## Table of longitudinal speed of sound, elastic constant C11, volume per atom and Young's modulus for crystals of space group Pm-3

For 11 crystals of space group Pm-3, the longitudinal speed of sound, elastic constant C11, volume per atom and Young's modulus given below were calculated with PET-MAD-S 1.6 using UPET.

```
crystal  longitudinal speed of sound (km/s)  C11 (GPa)  volume per atom (Å³)  Young's modulus (GPa)
IrW7                                  4.664     475.87                15.843                 319.19
AlMo6Ge                               6.188     393.71                15.129                 306.70
AlGaMo6                               6.088     390.41                15.150                 293.57
AlMo6Sn                               6.082     388.19                15.896                 292.83
IrMo7                                 5.485     418.72                15.545                 256.98
Nb6BiSb                               5.127     280.01                18.866                 206.66
Ta7Ir                                 3.989     299.72                17.462                 201.28
Nb6AlAs                               5.293     239.45                17.251                 166.89
Nb6AlPb                               4.944     227.62                18.439                 160.88
Nb7Mo                                 4.856     224.46                17.962                 131.30
Nb6AlIn                               4.930     200.99                18.181                 122.07
```

A larger volume per atom tends to go with a lower elastic constant C11. Although the volume per atom of Nb6BiSb is larger than that of Nb7Mo (18.866 Å³ against 17.962 Å³), its elastic constant C11 is higher (280.01 GPa against 224.46 GPa). Among these crystals the volume per atom is largest for Nb6BiSb (18.866 Å³) and smallest for AlMo6Ge (15.129 Å³).